### Films that contain germanium, with calculated electron affinity, ionisation energy and minimum direct gap

For 6 films that contain germanium, the electron affinity, ionisation energy and minimum direct gap were calculated with PBEsol, using VASP 6.6.1. The results are given in the following table. The structures used were those relaxed previously with r2SCAN, a separate method.

| crystal | crystal structure | film | electron affinity (eV) | ionisation energy (eV) | minimum direct gap (eV) |
|---|---|---|---|---|---|
| HfGeO4(100) | Cmmm | 9.7 Å | 6.9 | 7.684 | 0.76 |
| SiGeO4(100) | Cmmm | 12.3 Å | 5.1 | 8.045 | 2.95 |
| Ge2SnTe2Se(11-20) | P3m1 | 6.3 Å | 4.3 | 4.996 | 0.79 |
| Si2GeSn(11-20) | P3m1 | 8.2 Å, H-capped | 3.4 | 4.704 | 1.79 |
| SiGe(110) | zinc blende | 4.0 Å, H-capped | 2.9 | 4.944 | 2.08 |
| CsGeCl3(11-20) | R3m | 7.7 Å | 2.7 | 5.829 | 3.11 |

Of all entries, CsGeCl3(11-20) has the largest minimum direct gap (3.11 eV) and HfGeO4(100) the smallest (0.76 eV). The data indicate that a smaller minimum direct gap is usually found alongside a larger electron affinity. Compared with Si2GeSn(11-20), SiGeO4(100) has a larger electron affinity, 5.1 eV against 3.4 eV. Its minimum direct gap, however, is larger: 2.95 eV against 1.79 eV.